## Calculated band gap, ionisation energy and mean nearest-neighbour distance for films that contain phosphorus

For 12 films that contain phosphorus, the band gap, ionisation energy and mean nearest-neighbour distance were calculated with LDA using Quantum ESPRESSO 7.5, and the results are given below.

\begin{tabular}{lrrrrr}
\hline
crystal & crystal structure & film & band gap (eV) & ionisation energy (eV) & mean nearest-neighbour distance (Å) \\
\hline
RuP4(001) & P-1 & 11.6 Å & 0.163 & 5.191 & 2.203 \\
Al2Ga3As2P3(11-20) & R3m & 5.8 Å & 0.240 & 5.530 & 2.351 \\
K3P(0001) & P6\_3/mmc & 4.9 Å & 0.289 & 2.268 & 3.264 \\
GaIn2P3(100) & Imm2 & 6.0 Å & 0.412 & 5.414 & 2.390 \\
B5P3N2(110) & – & 8 Å, N at the surface & 0.428 & 5.274 & 1.729 \\
AlB3As2P2(11-20) & R3m & 6.8 Å & 0.517 & 5.439 & 1.984 \\
GaAlP2(100) & P-4m2 & 13.4 Å & 0.827 & 5.640 & 2.326 \\
InP(110) & zinc blende & 10.3 Å & 0.912 & 5.326 & 2.505 \\
Ga3As2P(10-10) & – & 10 Å, P at the surface & 1.111 & 5.366 & 2.354 \\
P3N5(100) & Imm2 & 5.2 Å & 1.723 & 6.948 & 1.568 \\
Al3In2As3P2(11-20) & R3m & 4.0 Å & 1.759 & 5.710 & 2.385 \\
Al2Ga3P5(010) & Cm & 3.8 Å & 1.867 & 5.910 & 2.267 \\
\hline
\end{tabular}

Al2Ga3P5(010) had the largest band gap in the table (1.867 eV), and RuP4(001) had the smallest band gap (0.163 eV). Crystals with a higher ionisation energy mostly had a larger band gap as well.

Against this tendency, the band gap of Al2Ga3As2P3(11-20) (0.240 eV) was smaller than that of InP(110) (0.912 eV), even though its ionisation energy was higher (5.530 eV against 5.326 eV). Although B5P3N2(110) and Ga3As2P(10-10) were nearly matched in ionisation energy (5.274 eV against 5.366 eV), the band gap came out at 0.428 eV for B5P3N2(110) and 1.111 eV for Ga3As2P(10-10).